A table of density of states near the Fermi level, surface energy and work function for films with (100) faces that contain nitrogen

For each of 8 films with (100) faces that contain nitrogen, we calculated the density of states near the Fermi level, surface energy and work function with LDA, using Quantum ESPRESSO 7.5, and the results are collected in the table below.

```
crystal         crystal structure    film  DOS within 0.2 eV of the Fermi level (states/eV per atom)  surface energy (J/m²)  work function (eV)
Cu2IN(100)                  I-4m2   5.3 Å                                                        0.6                    0.6                 5.4
Zr6CN5(100)                  C2/m   4.8 Å                                                        0.5                    3.1                 3.2
HfTi5N6(100)                 C2/m   4.5 Å                                                        0.5                    3.4                 3.6
WMoN2(100)                   Pnnm   7.3 Å                                                        0.4                    2.5                 4.9
ZrTiN(100)                 Pmn2_1   4.7 Å                                                        1.0                    2.7                 3.6
LaNiBN(100)                P4/nmm   5.6 Å                                                        0.5                    1.9                 3.2
Al2GaAsN2(100)              I-4m2  10.1 Å                                                        0.1                    0.9                 3.9
Ti3MoN2(100)                 Imm2   8.2 Å                                                        0.8                    2.3                 3.9
```

Of all the crystals in the table, ZrTiN(100) has the highest density of states near the Fermi level, at 1.0 states/eV per atom, and Al2GaAsN2(100) the lowest density of states near the Fermi level, at 0.1 states/eV per atom. In this table the density of states near the Fermi level and the surface energy show no clear relation to each other. The 3 crystals that contain titanium have a mean density of states near the Fermi level of 0.8 states/eV per atom, while the rest average 0.4 states/eV per atom.